Sheets that contain tin: mean nearest-neighbour distance and minimum direct gap

For 12 sheets that contain tin, we calculated mean nearest-neighbour distance and minimum direct gap with PBEsol, using GPAW. The results are given in the following table.

| crystal | mean nearest-neighbour distance (Å) | minimum direct gap (eV) |
|---|---|---|
| ScSnSbS4 | 2.66 | 0.995 |
| CdGeSn2O4 | 2.09 | 1.375 |
| CdSnP2S6 | 2.19 | 2.067 |
| ScSnSbTe4 | 2.92 | 0.548 |
| ZrHf2SnS8 | 2.53 | 1.167 |
| InSnSbTe4 | 2.99 | 0.661 |
| Sn2Te3Se | 2.84 | 0.636 |
| CdSnBi2S6 | 2.55 | 1.146 |
| CdSnO2 | 2.19 | 2.535 |
| Pt4SnSe10 | 2.51 | 1.079 |
| Sn3TeSeS4 | 2.61 | 1.231 |
| ScSnSbSe4 | 2.77 | 0.822 |

Of all entries, ScSnSbTe4 shows the smallest minimum direct gap, 0.548 eV, and CdSnO2 the largest, 2.535 eV. There is a general tendency for the mean nearest-neighbour distance to be smaller in crystals whose minimum direct gap is larger. Not every pair follows the rule. For Sn3TeSeS4 the minimum direct gap is 1.231 eV and for Pt4SnSe10 it is 1.079 eV, yet the mean nearest-neighbour distance of Sn3TeSeS4 (2.61 Å) is larger than that of Pt4SnSe10 (2.51 Å). The 4 crystals that contain cadmium have a mean minimum direct gap of 1.781 eV, the others one of 0.892 eV.